## Computed density and lattice parameter a, crystals of space group Pn-3m that contain oxygen

This table gives calculated density and lattice parameter a of 9 crystals of space group Pn-3m that contain oxygen. The calculations were done with PET-OMat-S in UPET 0.3.1. The mean atomic mass needs no calculation, since it follows from each formula.

| crystal | mean atomic mass (u) | density (g/cm³) | a (Å) |
|---|---|---|---|
| Li2O | 9.96 | 1.36 | 4.18 |
| Na2O | 20.66 | 1.59 | 5.06 |
| K3LiO2 | 26.04 | 2.16 | 6.22 |
| Li2O3 | 12.38 | 2.30 | 4.47 |
| In2O | 81.88 | 5.97 | 5.15 |
| Ag2O3 | 52.75 | 6.66 | 5.08 |
| Ag2O | 77.25 | 6.91 | 4.81 |
| Bi2O3 | 93.19 | 8.87 | 5.59 |
| Hg2O | 139.06 | 9.38 | 5.29 |

Crystals with larger lattice parameters a mostly have higher mean atomic masses as well. The trend does not always hold. K3LiO2 has a larger lattice parameter a than In2O (6.22 Å against 5.15 Å), yet its mean atomic mass is lower: 26.04 u compared with 81.88 u. No crystal in the table exceeds the lattice parameter a of K3LiO2, 6.22 Å, and none falls below that of Li2O, 4.18 Å.